# Crystals that contain silicon: elastic constant C13, elastic constant C12, estimated Vickers hardness and elastic constant C33

Using Tersoff as implemented in LAMMPS 22 Jul 2025, we obtain the elastic constant C13, elastic constant C12, estimated Vickers hardness and elastic constant C33 of 15 crystals that contain silicon, shown in the table.

| crystal | C13 (GPa) | C12 (GPa) | estimated Vickers hardness (GPa) | C33 (GPa) |
|---|---|---|---|---|
| SiGe9 (I-4m2) | 47.18 | 26 | 8.72 | 138.7 |
| Si9Ge (I-4) | 71.92 | 60 | 7.96 | 142.3 |
| SiGe9 (R3m) | 32.91 | 40 | 8.73 | 167.3 |
| Si3Ge7 (R3m) | 36.30 | 44 | 8.61 | 172.6 |
| Si5Ge9 (R3m) | 37.30 | 46 | 8.58 | 174.3 |
| SiGe (P-6m2) | 40.44 | 54 | 8.38 | 175.9 |
| SiGe (wurtzite) | 39.88 | 52 | 8.60 | 179.2 |
| Si9Ge5 (R3m) | 43.37 | 54 | 8.31 | 180.2 |
| Si7Ge3 (R3m) | 44.80 | 55 | 8.13 | 180.7 |
| Si11Ge3 (R3m) | 46.74 | 58 | 8.03 | 183.0 |
| Si9Ge (R3m) | 49.28 | 61 | 7.95 | 187.1 |
| Si13Ge (R3m) | 49.99 | 62 | 7.91 | 187.8 |
| SiC (I-4m2) | 154.61 | 67 | 20.71 | 377.7 |
| SiC (R3m) | 64.45 | 123 | 27.49 | 544.0 |
| SiC (P6_3mc) | 64.48 | 123 | 27.54 | 544.1 |

SiC (P6_3mc) has the highest estimated Vickers hardness in the table (27.54 GPa), and Si13Ge has the lowest estimated Vickers hardness (7.91 GPa). Across the table, the estimated Vickers hardness does not follow the elastic constant C33 in any clear way. Crystals that contain carbon, 3 in number, reach a mean estimated Vickers hardness of 25.25 GPa, while the others reach 8.33 GPa.